## Calculated band gap and mean nearest-neighbour distance across crystals of space group I-42m

The table below lists the band gap and mean nearest-neighbour distance of 9 crystals of space group I-42m, all calculated with PBE in VASP.

| crystal | band gap (eV) | mean nearest-neighbour distance (Å) |
|---|---|---|
| Zn2AlCuSe4 | 0.82 | 2.45 |
| Zn2InCuSe4 | 0.18 | 2.48 |
| CaTa2PbO6 | 0.00 | 2.16 |
| AlIn2AsN4 | 0.00 | 2.02 |
| Cu2HgI4 | 0.57 | 2.67 |
| InAg2AsO4 | 1.46 | 2.01 |
| Zr2HfNbO8 | 0.00 | 2.04 |
| Zn2GaCuSe4 | 0.42 | 2.45 |
| Cu2ZnSnSe4 | 0.00 | 2.47 |

Between InAg2AsO4, at 2.01 Å, and Cu2HgI4, at 2.67 Å, lie the mean nearest-neighbour distances of all the other crystals. Knowing the mean nearest-neighbour distance of a crystal here tells us little about its band gap.

As a rule, band gaps calculated with PBE fall below measured band gaps.